Values of densities for 9 crystals that contain iron are given below. They were computed with VASP using PBEsol. Mean atomic mass is derived from the formula, not from the calculations.

```
crystal             density (g/cm³)  mean atomic mass (u)
Fe2NO5 (I4_1/amd)              4.33                  25.7
Fe2SiP (Pmc2_1)                6.44                  42.7
Fe7Co4Ni3 (P4mm)               8.68                  57.3
Fe6Co5Ni (Pmmm)                8.69                  57.4
AlFeBi2O6 (R-3)                8.62                  59.7
Fe6Co4NiPt (C2/m)             10.04                  68.7
Fe3Ni8Pt (C2/m)               10.38                  69.3
Fe2SbSe (P-6m2)                8.37                  78.1
FeCo2Ni2Pt3 (P4mm)            14.67                 109.5
```

Among the crystals listed, density is highest for FeCo2Ni2Pt3 and lowest for Fe2NO5, with 14.67 g/cm³ and 4.33 g/cm³ respectively. The data show a general tendency for density to increase as mean atomic mass increases. The tendency does not hold for Fe2SbSe compared with Fe6Co5Ni. Although Fe2SbSe has the higher mean atomic mass (78.1 u, against 57.4 u for Fe6Co5Ni), its density of 8.37 g/cm³ is lower than the 8.69 g/cm³ of Fe6Co5Ni. Volume per atom: 15.503 Å³ for Fe2SbSe, 10.965 Å³ for Fe6Co5Ni. This difference outweighs the heavier atoms of Fe2SbSe, which is therefore the less dense crystal.